## Mean nearest-neighbour distance and density for crystals that contain arsenic

The table lists 11 crystals that contain arsenic with their mean nearest-neighbour distance and density, calculated with PET-MAD-S 1.6 in UPET 0.3.1. Values of mean atomic mass follow directly from the chemical formula.

| crystal | structure | mean nearest-neighbour distance (Å) | density (g/cm³) | mean atomic mass (u) |
|---|---|---|---|---|
| Co2AsP | Pmc2_1 | 2.23 | 7.63 | 55.94 |
| AlGaAsP | R3m | 2.40 | 3.89 | 50.65 |
| GaSb3As4 | P3m1 | 2.64 | 5.19 | 91.84 |
| Pb4As | I4/mmm | 3.23 | 10.14 | 180.74 |
| YAl2InAs4N8 | Cm | 1.91 | 5.12 | 41.84 |
| B6AsN5 | Cm | 1.60 | 4.12 | 17.48 |
| Si3As4 | I-43d | 2.39 | 4.27 | 54.85 |
| In4Sb3As | I-42m | 2.92 | 7.10 | 112.44 |
| GaAsO4 | P3_121 | 1.71 | 4.20 | 34.77 |
| Ga2In2As3P | R3m | 2.49 | 5.20 | 78.10 |
| Al6As5P | Pm | 2.43 | 3.49 | 47.29 |

Mean nearest-neighbour distance: maximum for Pb4As (3.23 Å), minimum for B6AsN5 (1.60 Å). A tendency is seen for the mean nearest-neighbour distance to be larger in crystals whose mean atomic mass is higher. Co2AsP and Al6As5P run against this. Co2AsP has the higher mean atomic mass (55.94 u against 47.29 u), but its mean nearest-neighbour distance, 2.23 Å, is smaller than the 2.43 Å of Al6As5P.

Whether each of these crystals can actually be made is not established by such calculations, and some are known only on paper.